The table lists the formation energy and maximum atomic spin moment of 11 crystals that contain barium, calculated with PBE in SIESTA. The mean atomic mass is not a calculated result but follows from the formula.

```
crystal               formation energy (eV/atom)  mean atomic mass (u)  max. spin moment of an atom (μB)
Ba2FeNiF8 (Cm)                             -3.03                    45                               3.8
Ba2Ca2TiRuO8 (Amm2)                        -2.61                    45                               1.3
BaFe2SnO6 (P4/mmm)                         -1.60                    46                               3.0
Ba2NaRuO6 (Fm-3m)                          -2.04                    49                               0.4
Ba3Mn4PbO12 (P-3m1)                        -2.15                    52                               2.7
Ba2FeSnO6 (Cmmm)                           -2.08                    55                               3.4
Ba2NaOsO6 (Fm-3m)                          -2.21                    58                               0.3
BaRu2PbO6 (P4_2/mcm)                       -1.44                    64                               1.1
BaRu2PbO6 (P4/mmm)                         -1.42                    64                               1.0
BaMnSb2 (I4/mmm)                           -0.52                   109                               4.1
BaLaMn2Sb4 (I4mm)                          -0.62                   109                               3.8
```

In most pairs, the crystal with the higher formation energy also has the higher mean atomic mass. BaFe2SnO6 and Ba2NaOsO6 run against this tendency: BaFe2SnO6 has the higher formation energy (-1.60 eV/atom against -2.21 eV/atom), yet its mean atomic mass is lower, 46 u against 58 u. The formation energy ranges from -3.03 eV/atom for Ba2FeNiF8 to -0.52 eV/atom for BaMnSb2.

Calculations of this kind do not show whether all of these crystals can be made. Some exist only on paper.